The table below collects the volume per atom, density and effective hole mass of 10 crystals that contain sulfur, all of them calculated with HISS in the unnamed plane-wave code.

<table>
<tr><th>crystal</th><th>structure</th><th>volume per atom (Å³)</th><th>density (g/cm³)</th><th>hole mass (mₑ)</th></tr>
<tr><td>Al2Cu2SeS3</td><td>C2</td><td>19.3</td><td>3.835</td><td>0.682</td></tr>
<tr><td>Cu2HgSiS4</td><td>I-42m</td><td>19.3</td><td>5.208</td><td>0.529</td></tr>
<tr><td>ZnS</td><td>wurtzite</td><td>19.6</td><td>4.128</td><td>0.498</td></tr>
<tr><td>Cu2HgSiSe2S2</td><td>Fmm2</td><td>20.9</td><td>5.746</td><td>0.473</td></tr>
<tr><td>MgS</td><td>wurtzite</td><td>22.5</td><td>2.079</td><td>0.709</td></tr>
<tr><td>Ga2CuAgTe2S2</td><td>C2</td><td>24.2</td><td>5.407</td><td>0.311</td></tr>
<tr><td>MgHg4S5</td><td>I-4m2</td><td>24.8</td><td>6.611</td><td>0.324</td></tr>
<tr><td>Ga2CuAgTe2SeS</td><td>P1</td><td>25.1</td><td>5.604</td><td>0.291</td></tr>
<tr><td>MgAg2SnTe3S</td><td>Cc</td><td>30.8</td><td>5.218</td><td>0.339</td></tr>
<tr><td>Ag2HgSnTe3S</td><td>Cc</td><td>31.1</td><td>6.335</td><td>0.271</td></tr>
</table>

Among these crystals the effective hole mass is largest for MgS, at 0.709 mₑ, and smallest for Ag2HgSnTe3S, at 0.271 mₑ. The effective hole mass broadly moves against the density, so that crystals whose density is higher tend to have an effective hole mass that is smaller. Compare Cu2HgSiSe2S2 and Ga2CuAgTe2S2. Although the density of Cu2HgSiSe2S2 is higher (5.746 g/cm³ against 5.407 g/cm³), its effective hole mass (0.473 mₑ) is larger than the 0.311 mₑ of Ga2CuAgTe2S2. Another departure occurs between MgHg4S5 and Ga2CuAgTe2SeS. Here MgHg4S5 combines the higher density, 6.611 g/cm³ as against 5.604 g/cm³, with an effective hole mass of 0.324 mₑ that is larger than that of Ga2CuAgTe2SeS (0.291 mₑ).